**Table of band gaps for crystals that contain indium**

This page collects the band gaps of 9 crystals that contain indium, as calculated with HSE06 in PySCF 2.15.1. Before these calculations, all structures had been relaxed using PBEsol. The column for mean atomic mass is derived from the formula alone and is not a calculated result.

```json
[
  {"crystal": "In4AsP3 (Amm2)", "band gap (eV)": 1.0, "mean atomic mass (u)": 78.39},
  {"crystal": "AlIn3N4 (P-43m)", "band gap (eV)": 1.5, "mean atomic mass (u)": 53.43},
  {"crystal": "KInSe2 (I4/mcm)", "band gap (eV)": 2.6, "mean atomic mass (u)": 77.97},
  {"crystal": "Al2InBi3 (I-4m2)", "band gap (eV)": 0.0, "mean atomic mass (u)": 132.62},
  {"crystal": "In4SbP3 (P-43m)", "band gap (eV)": 0.6, "mean atomic mass (u)": 84.25},
  {"crystal": "Al2GaInSbAsP2 (Pm)", "band gap (eV)": 0.7, "mean atomic mass (u)": 62.14},
  {"crystal": "Ga2InP3 (Imm2)", "band gap (eV)": 2.1, "mean atomic mass (u)": 57.86},
  {"crystal": "BaIn2 (P4/nmm)", "band gap (eV)": 0.0, "mean atomic mass (u)": 122.32},
  {"crystal": "InCuTe2 (I-42d)", "band gap (eV)": 0.7, "mean atomic mass (u)": 108.39}
]
```

The mean atomic mass of In4AsP3 and of KInSe2 is nearly identical, at 78.39 u and 77.97 u, yet the band gap is 1.0 eV for In4AsP3 and 2.6 eV for KInSe2. There is a general tendency here: where the mean atomic mass is higher, the band gap is usually smaller. One exception is KInSe2 against AlIn3N4: KInSe2 has the higher mean atomic mass (77.97 u against 53.43 u), yet its band gap is larger, at 2.6 eV compared with 1.5 eV.